The table summarizes HSE06 results from the unnamed code for the mean nearest-neighbour distance and formation energy of 11 crystals of space group P-3m1. The mean atomic mass is not a calculated result but follows directly from the chemical formula.

| crystal | mean atomic mass (u) | mean nearest-neighbour distance (Å) | formation energy (eV/atom) |
|---|---|---|---|
| Ti3PO2 | 34.4 | 2.20 | −1.798 |
| Ti3AsO2 | 41.8 | 2.20 | −1.701 |
| TiAl3Ni2 | 41.0 | 2.50 | −0.537 |
| SrMg2As2 | 57.2 | 2.78 | −1.104 |
| Ti3NO2 | 31.6 | 2.10 | −2.211 |
| Lu3Sb2S | 133.4 | 2.90 | −1.446 |
| BaSrCa2Nb2O9 | 42.3 | 2.09 | −2.907 |
| BaSrNi2S6 | 53.5 | 2.45 | −0.979 |
| Nb4V2C3 | 56.6 | 2.11 | −0.599 |
| Ti3SbO2 | 49.6 | 2.25 | −1.563 |
| HgPb2SeS2 | 126.3 | 2.90 | −0.380 |

Broadly, crystals with a higher formation energy also tend to have a larger mean nearest-neighbour distance. Not every crystal follows this pattern. Compare Nb4V2C3 and Lu3Sb2S, whose formation energy values are −0.599 eV/atom and −1.446 eV/atom, respectively. Although the formation energy of Nb4V2C3 is higher, its mean nearest-neighbour distance (2.11 Å) is smaller than that of Lu3Sb2S (2.90 Å).